The table lists the minimum direct gaps of 18 crystals that contain aluminium, calculated with rSCAN in GPAW 26.7.0. Before the calculations, each crystal structure was relaxed with r2SCAN. The mean atomic mass requires no calculation, as the formula determines it.

| crystal | structure | mean atomic mass (u) | minimum direct gap (eV) |
|---|---|---|---|
| AlSb | zinc blende | 74.37 | 1.99 |
| Al3BiSbAs | P3m1 | 81.10 | 0.26 |
| AlIn3As2P2 | C2 | 72.90 | 1.11 |
| AlGa3SbP3 | Pmm2 | 56.35 | 1.09 |
| AlGa4InP6 | P3m1 | 50.54 | 1.40 |
| GaAlP2 | P3m1 | 39.66 | 2.06 |
| AlGaPN | Pmc2_1 | 35.42 | 0.71 |
| ScAlN2 | P4/nmm | 24.99 | 0.64 |
| Al4PN3 | Pm | 22.62 | 1.06 |
| ScZn4AlO7 | P6_3/mmc | 34.27 | 2.41 |
| AlAs | zinc blende | 50.95 | 2.59 |
| Al2InAsP2 | Imm2 | 50.94 | 1.53 |
| ScAlCd4O7 | P6_3/mmc | 48.74 | 0.89 |
| AlCuSeS | Pmm2 | 50.39 | 1.53 |
| AlIn2AsP2 | P3m1 | 65.58 | 1.07 |
| Al6GaSbAs6 | Cm | 57.35 | 1.42 |
| Sc2AlInN4 | P4mm | 35.97 | 0.82 |
| AlInO3 | R3c | 37.96 | 3.08 |

Across these crystals, the minimum direct gap does not follow the mean atomic mass in any evident way.